**Films with (100) faces compared by electron affinity, band gap and ionisation energy**

This section collects electron affinity, band gap and ionisation energy for 8 films with (100) faces. The values are results of BLYP calculations carried out with SIESTA. The geometries were taken from an earlier relaxation with PBEsol.

```json
[
  {"crystal": "Na5Br2Cl3(100)", "crystal structure": "C2/m", "film": "4.5 Å", "electron affinity (eV)": 1.040, "band gap (eV)": 5.0, "ionisation energy (eV)": 6.00},
  {"crystal": "BaCdPF(100)", "crystal structure": "P4/nmm", "film": "6.4 Å", "electron affinity (eV)": 2.318, "band gap (eV)": 0.9, "ionisation energy (eV)": 3.19},
  {"crystal": "KCu3S2(100)", "crystal structure": "C2/m", "film": "19.8 Å", "electron affinity (eV)": 2.457, "band gap (eV)": 0.6, "ionisation energy (eV)": 3.04},
  {"crystal": "TiO2(100)", "crystal structure": "C2/m", "film": "5.8 Å", "electron affinity (eV)": 4.188, "band gap (eV)": 3.4, "ionisation energy (eV)": 7.56},
  {"crystal": "NbGaO4(100)", "crystal structure": "I-4m2", "film": "5.7 Å", "electron affinity (eV)": 4.356, "band gap (eV)": 1.9, "ionisation energy (eV)": 6.23},
  {"crystal": "Al3As2P(100)", "crystal structure": "I-4m2", "film": "6.0 Å", "electron affinity (eV)": 4.536, "band gap (eV)": 0.4, "ionisation energy (eV)": 4.97},
  {"crystal": "GaCuO2(100)", "crystal structure": "Pna2_1", "film": "8.0 Å", "electron affinity (eV)": 4.654, "band gap (eV)": 0.4, "ionisation energy (eV)": 5.10},
  {"crystal": "NbCoO4(100)", "crystal structure": "C2/m", "film": "5.8 Å", "electron affinity (eV)": 6.480, "band gap (eV)": 0.2, "ionisation energy (eV)": 6.72}
]
```

At the upper end of the band gap column stands Na5Br2Cl3(100) with 5.0 eV. At the lower end stands NbCoO4(100) with 0.2 eV. The band gap and the electron affinity tend to move in opposite directions: a larger band gap usually comes with a smaller electron affinity.

Against this trend, TiO2(100) has a larger band gap than BaCdPF(100) (3.4 eV versus 0.9 eV), and still the electron affinity of TiO2(100) is larger: 4.188 eV against 2.318 eV. The comparison of NbGaO4(100) with KCu3S2(100) also runs against the tendency. Although the band gap of NbGaO4(100) is larger (1.9 eV against 0.6 eV), its electron affinity of 4.356 eV is larger than the 2.457 eV found for KCu3S2(100).